The table lists minimum direct gap, mean nearest-neighbour distance, electron affinity and ionisation energy for 6 films with (100) faces, all calculated with PBE in CP2K 2026.2.

```
crystal	crystal structure	film	minimum direct gap (eV)	mean nearest-neighbour distance (Å)	electron affinity (eV)	ionisation energy (eV)
Zr3Se2O4(100)	–	8 Å, Se at the surface	2.08	2.3431	4.64	6.5
TiO2(100)	P4_2/mnm	6.9 Å	2.02	1.8843	5.79	7.8
ZrSe2(100)	Pca2_1	6.7 Å	0.95	2.5659	3.42	4.3
GeO2(100)	P4_12_12	5.0 Å	3.44	1.7772	5.02	8.4
SnO2(100)	rutile	9.7 Å	1.09	2.0751	7.05	8.1
HfO2(100)	P4_2/nmc	16.0 Å	3.88	2.0353	1.87	5.7
```

The largest mean nearest-neighbour distance was found for ZrSe2(100), at 2.5659 Å. The smallest mean nearest-neighbour distance was that of GeO2(100), at 1.7772 Å. A tendency showed between ionisation energy and mean nearest-neighbour distance: as one rose, the other mostly fell. Zr3Se2O4(100) and HfO2(100) did not fit the tendency. Zr3Se2O4(100) had the higher ionisation energy, 6.5 eV against 5.7 eV, and still the larger mean nearest-neighbour distance, 2.3431 Å against 2.0353 Å.